### Computed values of density and volume per atom for crystals of space group P2/m

The table below lists the density and volume per atom of 7 crystals of space group P2/m, as I calculated them with LDA in SIESTA.

| crystal | density (g/cm³) | volume per atom (Å³) |
|---|---|---|
| Pt2Se3S | 9.48 | 19.240 |
| NbPt3Se8 | 8.76 | 20.703 |
| Ru3WO8 | 8.21 | 10.366 |
| TaSnSe4 | 7.13 | 23.881 |
| ZrTiSn2Te8 | 6.69 | 28.924 |
| Al6NiCu4Ru | 6.06 | 13.141 |
| ZrMoCl4 | 4.84 | 18.822 |

No crystal here has a volume per atom above that of ZrTiSn2Te8 (28.924 Å³) or below that of Ru3WO8 (10.366 Å³). Sorting the crystals by density does not bring their volume per atom into any recognisable order. For reference, density equals mean atomic mass divided by volume per atom. If the mass is given in u and the volume in Å³, a factor of 1.6605 converts the result to g/cm³.